The table below lists the minimum direct gap, ionisation energy and electron affinity of 7 films that contain oxygen, calculated with r2SCAN+D3(BJ) in VASP. The crystal structures were relaxed beforehand with PBEsol, a different method from the one used for these values.

```
crystal         crystal structure                     film  minimum direct gap (eV)  ionisation energy (eV)  electron affinity (eV)
Ba2SnO4(001)               I4/mmm                   19.9 Å                     3.13                   3.914                    0.83
LaBiTeO2(101)                   –   8 Å, La at the surface                     1.68                   2.400                    0.84
SiO2(100)                P4_32_12                    7.6 Å                     6.52                   8.472                    1.95
Bi2TeO2(101)                    –   8 Å, Bi at the surface                     1.52                   4.269                    3.02
AlGa2InO6(100)                  –  12 Å, In at the surface                     2.97                   6.864                    3.89
GeO2(0001)                 P3_221                    9.5 Å                     4.07                   8.668                    4.68
SnSiO4(010)                  Cmmm                   12.9 Å                     2.14                   7.590                    5.56
```

The electron affinity and the ionisation energy broadly follow each other in this table: where one is larger, the other is mostly higher. Against the tendency, the ionisation energy of AlGa2InO6(100) is lower than that of SiO2(100) (6.864 eV against 8.472 eV), even though AlGa2InO6(100) has the larger electron affinity (3.89 eV against 1.95 eV).